Net spin moments per atom across crystals that contain tantalum

For this table we took 7 crystals that contain tantalum and ran r2SCAN calculations in VASP to get their net spin moments per atom. All the crystal structures had been relaxed beforehand with PBE+D3(BJ), and those were the structures the calculations used. Mean atomic mass was taken straight from the formula rather than from the calculations.

| crystal | structure | mean atomic mass (u) | net moment per atom (μB) |
|---|---|---|---|
| TaVSnS6 | P312 | 60.3 | 0.187 |
| TaVW2S8 | Pmm2 | 71.3 | 0.153 |
| TaReS4 | P-6m2 | 82.6 | 0.074 |
| TaReTeSe3 | P3m1 | 121.9 | 0.213 |
| HfTaVS6 | P3m1 | 67.0 | 0.121 |
| TaVSe4 | P-6m2 | 91.3 | 0.157 |
| TaFeS4 | P-6m2 | 60.8 | 0.274 |

We looked for a link between net spin moment per atom and mean atomic mass and, for these crystals, did not find a clear one. The largest net spin moment per atom in the table belonged to TaFeS4 (0.274 μB), and the smallest net spin moment per atom belonged to TaReS4 (0.074 μB).